This memo collects calculated lattice parameter a, formation energy and density for 11 crystals of space group I4mm that contain selenium. The calculations were run with PBE in GPAW. Unlike the other columns, the mean atomic mass comes from the formula alone, not from the calculations.

```
crystal     a (Å)  mean atomic mass (u)  formation energy (eV/atom)  density (g/cm³)
ZrWSe5      6.869                  95.7                      -0.277              3.9
HfWSe5      6.847                 108.2                      -0.233              4.4
TiWSe5      6.696                  89.5                      -0.200              3.9
TaVSe5      6.665                  89.5                      -0.238              3.9
TaSbSe5     6.607                  99.7                       0.015              3.5
VMoSe5      6.585                  77.4                      -0.060              3.6
WSnSe5      6.392                  99.6                       0.082              3.5
CdPb2Te2Se  4.473                 143.5                      -0.388              7.6
MgPb2Te2Se  4.452                 128.8                      -0.568              7.0
ZnPb2Te2Se  4.436                 135.7                      -0.317              7.5
HgPb2Te2Se  4.419                 158.2                      -0.290              8.2
```

- The mean atomic mass and the lattice parameter a mostly move in opposite directions. A crystal with a higher mean atomic mass usually has a smaller lattice parameter a.
- Comparing HfWSe5 with VMoSe5 shows an exception. The mean atomic mass of HfWSe5 is higher (108.2 u against 77.4 u), while its lattice parameter a is larger (6.847 Å against 6.585 Å).
- At the upper end of the lattice parameter a values is ZrWSe5, with 6.869 Å. At the lower end is HgPb2Te2Se, with 4.419 Å.
- The series TiWSe5 6.696 Å, ZrWSe5 6.869 Å, HfWSe5 6.847 Å replaces one element by the next one down its group. The lattice parameter a does not change in a single direction along it.
- The mean lattice parameter a is 4.445 Å for the 4 crystals that contain lead, and 6.666 Å for all the others.